Calculated Poisson's ratio and minimum optical phonon frequency, crystals of three elements

Calculated values of Poisson's ratio and minimum optical phonon frequency for 9 crystals of three elements are given below. All runs used EAM in LAMMPS.

```json
[
  {"crystal": "CoCu2Ag2 (R3m)", "Poisson's ratio": 0.367, "min. optical phonon at Γ (cm⁻¹)": 48},
  {"crystal": "TiCu6W (Pmm2)", "Poisson's ratio": 0.334, "min. optical phonon at Γ (cm⁻¹)": 51},
  {"crystal": "CoCu2Ag (P-6m2)", "Poisson's ratio": 0.382, "min. optical phonon at Γ (cm⁻¹)": 51},
  {"crystal": "ZrAlAg (Imma)", "Poisson's ratio": 0.367, "min. optical phonon at Γ (cm⁻¹)": 60},
  {"crystal": "CoNiPt2 (P3m1)", "Poisson's ratio": 0.371, "min. optical phonon at Γ (cm⁻¹)": 61},
  {"crystal": "Fe2NiCu (P3m1)", "Poisson's ratio": 0.362, "min. optical phonon at Γ (cm⁻¹)": 67},
  {"crystal": "Fe2Ni3Au3 (P-4m2)", "Poisson's ratio": 0.376, "min. optical phonon at Γ (cm⁻¹)": 72},
  {"crystal": "NiAg2Pd (Pmmm)", "Poisson's ratio": 0.368, "min. optical phonon at Γ (cm⁻¹)": 78},
  {"crystal": "FeNi2Pd (P4/mmm)", "Poisson's ratio": 0.340, "min. optical phonon at Γ (cm⁻¹)": 151}
]
```

No clear tendency linked the Poisson's ratio to the minimum optical phonon frequency among these crystals.